The following table gives the work function, maximum atomic spin moment and density of states near the Fermi level for 13 sheets that contain sulfur. The values are results of PBE calculations run in GPAW 26.7.0.

```
crystal    work function (eV)  max. spin moment of an atom (μB)  DOS within 0.2 eV of the Fermi level (states/eV per atom)
CoS2                    5.920                               0.3                                                       1.03
VMo2S6                  5.582                               0.4                                                       0.33
VSnS4                   6.032                               0.8                                                       0.43
VSnSe3S                 5.496                               0.9                                                       0.47
CoSb2S4                 4.786                               0.9                                                       0.39
VSn2S6                  6.037                               1.0                                                       0.36
Hf2VS6                  5.951                               1.0                                                       0.49
VPt2S6                  5.745                               1.0                                                       0.41
Zr2VSe2S4               5.782                               1.1                                                       0.47
Hf2VSe2S4               5.784                               1.1                                                       0.49
HfVSe2S2                5.626                               1.1                                                       0.48
VPtSe2S2                5.517                               1.2                                                       0.37
CrCoS2Br2               5.784                               2.7                                                       0.20
```

Knowledge of the density of states near the Fermi level of a crystal in this table gives little indication of its work function. The density of states near the Fermi level ranges from 0.20 states/eV per atom for CrCoS2Br2 to 1.03 states/eV per atom for CoS2.